# Band gaps of crystals of space group R3m that contain arsenic

The band gaps of 11 crystals of space group R3m that contain arsenic are tabulated below. I obtained them from calculations with r2SCAN, carried out in GPAW. Before these calculations, all structures had been relaxed with PBEsol. The column with the mean atomic mass comes from the formula alone.

```
crystal   band gap (eV)  mean atomic mass (u)
Al2AsP              1.7                  40.0
ZnSnAs2             0.0                  83.5
HgBiAs              0.0                 161.5
In2AsP              0.5                  83.9
CuAsSe2             0.3                  74.1
K4ZnAsP             1.3                  46.8
AlInSbAs            0.4                  84.6
In2SbAs             0.0                 106.6
Ga2AsP              1.5                  61.3
GaInSbAs            0.2                  95.3
AlInAs2             1.1                  72.9
```

The series Al2AsP 1.7 eV, Ga2AsP 1.5 eV, In2AsP 0.5 eV changes one element down a group of the periodic table, and each step lowers the band gap. In general, a higher mean atomic mass goes with a smaller band gap in this set, with some exceptions.

I find that In2AsP and CuAsSe2 break the tendency. In2AsP has the higher mean atomic mass (83.9 u to 74.1 u), while its band gap, 0.5 eV, is larger than that of CuAsSe2, 0.3 eV. AlInSbAs and ZnSnAs2 are a second exception: AlInSbAs has the higher mean atomic mass (84.6 u against 83.5 u), yet its band gap of 0.4 eV is larger than the 0.0 eV of ZnSnAs2.